**Minimum direct gap, volume per atom and density for a set of crystals of two elements**

For 13 crystals of two elements, the minimum direct gap, volume per atom and density were calculated with PBE+D4 using VASP 6.6.1. The values are given below. The column with the mean atomic mass is derived from the formula, not from the calculated results.

| crystal | mean atomic mass (u) | minimum direct gap (eV) | volume per atom (Å³) | density (g/cm³) |
|---|---|---|---|---|
| Bi2Te3 (R-3m) | 160.2 | 0.26 | 33.6 | 7.915 |
| InSe (P-6m2) | 96.9 | 0.27 | 29.2 | 5.507 |
| GaAs (zinc blende) | 72.3 | 0.48 | 22.7 | 5.287 |
| HgS (P3_221) | 116.3 | 1.25 | 23.8 | 8.104 |
| Li3N (P6_3/mmc) | 8.7 | 2.21 | 8.5 | 1.707 |
| Na2S (Pnma) | 26.0 | 2.24 | 21.1 | 2.051 |
| Rb2S (antifluorite) | 67.7 | 2.38 | 39.1 | 2.872 |
| AlP (zinc blende) | 29.0 | 3.35 | 20.2 | 2.378 |
| Si3N4 (Fd-3m) | 20.0 | 3.45 | 8.3 | 4.026 |
| NaBr (rock salt) | 51.4 | 4.20 | 26.2 | 3.257 |
| SiO2 (rutile) | 20.0 | 5.28 | 7.9 | 4.209 |
| SiO2 (P3_221) | 20.0 | 6.09 | 12.6 | 2.629 |
| SrF2 (fluorite) | 41.9 | 6.93 | 16.6 | 4.200 |

On the whole, mean atomic mass increases along with density: where the density is higher, the mean atomic mass is usually higher too. A counterexample is given by SiO2 (rutile) and Rb2S. Although SiO2 (rutile) has the higher density (4.209 g/cm³ against 2.872 g/cm³), a lower mean atomic mass is obtained for it (20.0 u against 67.7 u).

Density is mean atomic mass divided by volume per atom. The atoms of Rb2S are heavier, but each takes up more room (39.1 Å³ compared with 7.9 Å³ for SiO2 (rutile)), and this is why Rb2S ends up the less dense of the two. In terms of density, HgS comes out on top with 8.104 g/cm³, and Li3N at the bottom with 1.707 g/cm³.